## The change in volume per atom and distance to the site's neighbours of point defects in crystals that contain gallium

For 8 point defects in crystals that contain gallium, the following table gives the change in volume per atom and distance to the site's neighbours. All values were calculated with PBE, using VASP.

\begin{tabular}{lrrrr}
\hline
crystal & crystal structure & defect & change in volume (\%) & mean distance to neighbours (Å) \\
\hline
YScGaN3 & P3m1 & O-doped, cell of 24 atoms & -0.13 & 2.3130 \\
GaInO3 & P6\_3/mmc & Cd-doped, cell of 30 atoms & 3.42 & 2.1885 \\
ScAl2Ga3N6 & P3m1 & 25\% Sn & 4.19 & 2.2075 \\
GaPO4 & I-4 & As-doped, cell of 30 atoms & 1.74 & 1.7153 \\
GaAlN2 & R3m & Zn-doped, cell of 28 atoms & 0.34 & 2.0244 \\
GaIn5As6 & Pm & Zn-doped, cell of 24 atoms & -2.18 & 2.5016 \\
AlGa3Sb4 & P-43m & 6.25\% Ge & -1.59 & 2.4973 \\
GaInBi2 & R-3m & Cd-doped, cell of 28 atoms & -0.44 & 3.1285 \\
\hline
\end{tabular}

The distance to the site's neighbours ranges from 1.7153 Å for As-doped GaPO4 to 3.1285 Å for Cd-doped GaInBi2. Crystals with a larger change in volume per atom mostly have a smaller distance to the site's neighbours.

Not every pair fits, however. For ScAl2Ga3N6 with 25% Sn and As-doped GaPO4 the change in volume per atom is 4.19 % and 1.74 %, and the distance to the site's neighbours is 2.2075 Å and 1.7153 Å, so the larger change in volume per atom here goes with the larger distance to the site's neighbours. The 3 crystals that contain indium have a mean distance to the site's neighbours of 2.6062 Å, the others one of 2.1515 Å.